Density, bulk modulus and mean nearest-neighbour distance for a set of crystals of the CsCl type

This table contains 8 crystals of the CsCl type and their density, bulk modulus and mean nearest-neighbour distance, each calculated with revPBE in SIESTA.

| crystal | density (g/cm³) | bulk modulus (GPa) | mean nearest-neighbour distance (Å) |
|---|---|---|---|
| BaSr | 3.3 | 18.93 | 4.173 |
| YZn | 5.5 | 66.04 | 3.110 |
| MoSb | 9.5 | 152.96 | 2.910 |
| NbV | 7.4 | 167.50 | 2.761 |
| TiRu | 8.3 | 208.03 | 2.685 |
| FeMo | 9.0 | 208.64 | 2.628 |
| ZnCu | 8.2 | 147.03 | 2.571 |
| AlNi | 5.8 | 148.12 | 2.520 |

Where the density is higher, the bulk modulus is usually higher as well. The tendency does not hold for MoSb and TiRu. The density of MoSb is higher, 9.5 g/cm³ against 8.3 g/cm³, but its bulk modulus, 152.96 GPa, is lower than that of TiRu, 208.03 GPa. The highest bulk modulus in the table belongs to FeMo, at 208.64 GPa. The lowest bulk modulus belongs to BaSr, at 18.93 GPa.